Calculated Poisson's ratio and shear modulus of crystals of space group Pm

This table contains 7 crystals of space group Pm together with their Poisson's ratio and shear modulus, each calculated with MACE-MPA-0+D3(BJ) as implemented in MACE.

| crystal | Poisson's ratio | shear modulus (GPa) |
|---|---|---|
| Hf2Se3S | 0.2002 | 27.2 |
| W3MoTeSe3S4 | 0.2433 | 37.5 |
| HfTiAs2Br2 | 0.2502 | 18.3 |
| ZnAl6SiN8 | 0.2579 | 108.9 |
| Sb8SeS11 | 0.2836 | 14.9 |
| Bi4Sb4TeSe5S6 | 0.2980 | 15.7 |
| Ba2C2S2IN2Cl | 0.3579 | 9.6 |

Crystals with a higher Poisson's ratio tend to have a lower shear modulus, although not without exception. An exception is ZnAl6SiN8: its Poisson's ratio is higher than that of Hf2Se3S (0.2579 against 0.2002), yet its shear modulus is higher (108.9 GPa against 27.2 GPa). Among the listed crystals, the shear modulus is highest for ZnAl6SiN8 (108.9 GPa) and lowest for Ba2C2S2IN2Cl (9.6 GPa).